A comparison of Young's modulus, elastic constant C11 and mean nearest-neighbour distance across crystals that contain indium

Calculations with SevenNet-0 in SevenNet provide the Young's modulus, elastic constant C11 and mean nearest-neighbour distance of 13 crystals that contain indium, which are set out in the table below.

```
crystal                    Young's modulus (GPa)  C11 (GPa)  mean nearest-neighbour distance (Å)
La4InGe4Sn (P4/m)                          46.06       69.7                                2.898
In4CdSb4S (R3m)                            31.49       52.6                                2.774
KInPt (half-Heusler)                       49.16       77.8                                3.007
ScInSe2 (R3m)                              39.19       56.5                                2.862
InP (zinc blende)                          79.12       94.9                                2.580
InBP2 (P3m1)                               59.54       90.8                                2.116
InAgIr4O8 (F-43m)                          28.63      113.0                                2.101
ZnInNiSb (P3m1)                            37.23       88.1                                2.587
Sc3Al2InN6 (P3m1)                         143.77      223.1                                2.010
AlInO3 (cubic perovskite)                 183.88      268.4                                2.011
La2ScInO6 (R3)                            136.64      231.8                                2.177
ZrInCN (P4/mmm)                           261.85      342.6                                2.328
Zr3InN4 (Pm-3m)                           235.49      437.1                                2.314
```

Looking across the table, the elastic constant C11 is mostly lower where the mean nearest-neighbour distance is larger, even if this does not hold for every pair of crystals. ZrInCN runs against this tendency: its mean nearest-neighbour distance of 2.328 Å is larger than that of InAgIr4O8 (2.101 Å), yet its elastic constant C11, 342.6 GPa, is higher than the 113.0 GPa found for InAgIr4O8.